# Calculated outward shift of the neighbours, maximum shift of a host atom, defect formation energy and density of states near the Fermi level for cobalt vacancies

The table lists the outward shift of the neighbours, maximum shift of a host atom, defect formation energy and density of states near the Fermi level of 8 cobalt vacancies, calculated with r2SCAN in VASP 6.6.1.

<table>
<tr><th>crystal</th><th>crystal structure</th><th>defect</th><th>mean outward shift of neighbours (Å)</th><th>max. shift of a host atom (Å)</th><th>defect formation energy (eV)</th><th>DOS within 0.4 eV of the Fermi level (states/eV per atom)</th></tr>
<tr><td>Zr4Co7Ge6</td><td>Im-3m</td><td>Co vacancy (6-fold site), cell of 33 atoms</td><td>0.015</td><td>0.015</td><td>1.9</td><td>0.5</td></tr>
<tr><td>CoBi</td><td>NiAs type</td><td>Co vacancy, cell of 31 atoms</td><td>−0.001</td><td>0.023</td><td>−0.8</td><td>0.8</td></tr>
<tr><td>FeCo</td><td>CsCl type</td><td>Co vacancy, cell of 31 atoms</td><td>−0.069</td><td>0.069</td><td>1.6</td><td>0.4</td></tr>
<tr><td>CoNi2Si6</td><td>I4/mmm</td><td>Co vacancy, cell of 35 atoms</td><td>−0.076</td><td>0.081</td><td>3.4</td><td>0.2</td></tr>
<tr><td>CaCo2As2</td><td>I4/mmm</td><td>Co vacancy, cell of 24 atoms</td><td>−0.081</td><td>0.085</td><td>0.2</td><td>0.5</td></tr>
<tr><td>Al5Co2</td><td>P6_3/mmc</td><td>Co vacancy (6-fold site), cell of 27 atoms</td><td>−0.080</td><td>0.095</td><td>1.5</td><td>0.3</td></tr>
<tr><td>CoNiSi4</td><td>P4/mmm</td><td>Co vacancy, cell of 23 atoms</td><td>−0.011</td><td>0.221</td><td>3.2</td><td>0.2</td></tr>
<tr><td>LaCo2B2</td><td>I4/mmm</td><td>Co vacancy, cell of 24 atoms</td><td>−0.177</td><td>0.243</td><td>3.1</td><td>0.5</td></tr>
</table>

Compared pair by pair, the crystal whose defect formation energy is higher usually has the lower density of states near the Fermi level. The Co vacancy in LaCo2B2 and the Co vacancy in Al5Co2 go against this tendency. The Co vacancy in LaCo2B2 has the higher defect formation energy (3.1 eV against 1.5 eV), yet its density of states near the Fermi level is higher: 0.5 states/eV per atom against 0.3 states/eV per atom. The defect formation energy is highest for the Co vacancy in CoNi2Si6, at 3.4 eV, and lowest for the Co vacancy in CoBi, at −0.8 eV. Each defect is neutral, and its energy is taken relative to the pure elements, with which atoms are exchanged.